## Table of mean nearest-neighbour distance and maximum zone-centre phonon frequency without LO shift for crystals that contain lithium

The table below lists the mean nearest-neighbour distance and maximum zone-centre phonon frequency without LO shift of 15 crystals that contain lithium, all calculated with SevenNet-l3i5 in SevenNet.

| crystal | structure | mean nearest-neighbour distance (Å) | max. phonon at Γ, no LO shift (cm⁻¹) |
|---|---|---|---|
| Li2TiTa | Pmm2 | 2.75 | 442.3 |
| Na2LiBiO4 | P-6m2 | 2.19 | 512.0 |
| LiBS2 | P3m1 | 1.99 | 830.9 |
| LiFe6Ge3Sn | R3m | 2.48 | 440.7 |
| LiWO3 | R-3c | 1.99 | 620.7 |
| Li2LuInO4 | I-4m2 | 2.20 | 502.0 |
| LiGa2Ni | Heusler | 2.56 | 405.6 |
| Li2WO4 | spinel | 1.92 | 878.6 |
| Li2SnTeO6 | R3 | 1.97 | 725.8 |
| BaLiLuTeO6 | F-43m | 2.12 | 720.4 |
| LiBTe2 | P3m1 | 2.36 | 536.7 |
| Li2NbBiS6 | R3 | 2.45 | 344.7 |
| LiLaTi4Pb2O12 | I4/mmm | 2.12 | 816.7 |
| Li2AuAsSe4 | P-42m | 2.47 | 315.9 |
| Li2ScInO4 | I-4m2 | 2.15 | 535.7 |

The mean nearest-neighbour distance and the maximum zone-centre phonon frequency without LO shift broadly move in opposite directions here, with a larger mean nearest-neighbour distance typically paired with a lower maximum zone-centre phonon frequency without LO shift. One exception to this is Li2TiTa, which has a larger mean nearest-neighbour distance than Li2NbBiS6 (2.75 Å against 2.45 Å), yet its maximum zone-centre phonon frequency without LO shift of 442.3 cm⁻¹ is higher than the 344.7 cm⁻¹ of Li2NbBiS6. The same happens with LiGa2Ni and Li2AuAsSe4: although the mean nearest-neighbour distance of LiGa2Ni is larger (2.56 Å compared with 2.47 Å), the maximum zone-centre phonon frequency without LO shift of LiGa2Ni is higher, at 405.6 cm⁻¹ against 315.9 cm⁻¹ for Li2AuAsSe4.